Calculations with RPBE in ABINIT 10.8.3 were carried out for 10 crystals of two elements, and the resulting minimum direct gaps are tabulated below. Structures relaxed beforehand with PBEsol were used. The mean atomic mass column follows directly from the formula, not from the calculations.

\begin{tabular}{lrrr}
\hline
crystal & structure & mean atomic mass (u) & minimum direct gap (eV) \\
\hline
Si7Sn & Pmm2 & 39 & 0.431 \\
ZrO2 & I4\_1/amd & 41 & 4.249 \\
ZnO & rock salt & 41 & 2.481 \\
HfO2 & P4\_2/nmc & 70 & 4.973 \\
ZrH4 & Cmcm & 19 & 1.648 \\
InP & wurtzite & 73 & 0.854 \\
SnC & zinc blende & 65 & 0.785 \\
ZrO2 & P4\_2/nmc & 41 & 4.246 \\
Al2O3 & R-3 & 20 & 6.101 \\
ZrO2 & rutile & 41 & 3.769 \\
\hline
\end{tabular}

Among the crystals listed, the minimum direct gap is largest for Al2O3 at 6.101 eV and smallest for Si7Sn at 0.431 eV. No clear relation between the mean atomic mass and the minimum direct gap is seen in this table.